## Table: distance to the site's neighbours, maximum gap near the Fermi level, substitution energy and change in volume per atom of sulfur-doped crystals

The following 11 sulfur-doped crystals were calculated with PBEsol in the unnamed plane-wave code. The table gives their distance to the site's neighbours, maximum gap near the Fermi level, substitution energy and change in volume per atom.

<table>
<tr><th>crystal</th><th>crystal structure</th><th>defect</th><th>mean distance to neighbours (Å)</th><th>max. gap near the Fermi level (eV)</th><th>substitution energy (eV)</th><th>change in volume (%)</th></tr>
<tr><td>Sr3Si2Sb4</td><td>C2/c</td><td>S-doped, cell of 36 atoms</td><td>2.24</td><td>0.4</td><td>−1.34</td><td>−1.93</td></tr>
<tr><td>CdGeP2</td><td>I-42d</td><td>S-doped, cell of 32 atoms</td><td>2.52</td><td>0.6</td><td>0.15</td><td>0.74</td></tr>
<tr><td>Cd2Si2As3P</td><td>C2</td><td>S-doped, cell of 32 atoms</td><td>2.49</td><td>0.7</td><td>0.40</td><td>0.82</td></tr>
<tr><td>Sc2InN3</td><td>P-3m1</td><td>S-doped, cell of 24 atoms</td><td>2.42</td><td>0.8</td><td>1.31</td><td>4.13</td></tr>
<tr><td>Mg3N2</td><td>P6_3/mmc</td><td>S-doped, cell of 70 atoms</td><td>2.34</td><td>1.1</td><td>1.07</td><td>2.93</td></tr>
<tr><td>MgScGaSnN4</td><td>Pm</td><td>S-doped, cell of 32 atoms</td><td>2.44</td><td>1.2</td><td>−0.05</td><td>4.27</td></tr>
<tr><td>Sr3Al2O6</td><td>I4/mmm</td><td>S-doped, cell of 44 atoms</td><td>2.21</td><td>1.5</td><td>4.58</td><td>3.73</td></tr>
<tr><td>Mg2ZnCdSe4</td><td>I-42m</td><td>S-doped, cell of 32 atoms</td><td>2.46</td><td>1.6</td><td>−0.29</td><td>−0.91</td></tr>
<tr><td>SrSiO3</td><td>cubic perovskite</td><td>S-doped, cell of 40 atoms</td><td>2.23</td><td>2.2</td><td>5.65</td><td>8.04</td></tr>
<tr><td>ZrSiO4</td><td>I4_1/a</td><td>S-doped, cell of 24 atoms</td><td>2.16</td><td>3.0</td><td>5.22</td><td>4.88</td></tr>
<tr><td>BaAl2O4</td><td>P6_322</td><td>S-doped, cell of 42 atoms</td><td>2.24</td><td>3.8</td><td>3.37</td><td>4.43</td></tr>
</table>

In general, a larger maximum gap near the Fermi level goes with a larger change in volume per atom in this table. The tendency does not hold for S-doped Mg2ZnCdSe4 and S-doped Sc2InN3. Although S-doped Mg2ZnCdSe4 has a larger maximum gap near the Fermi level (1.6 eV against 0.8 eV), its change in volume per atom is smaller (−0.91 % against 4.13 %). The defects are neutral, and their energies are for atoms exchanged with the pure elements.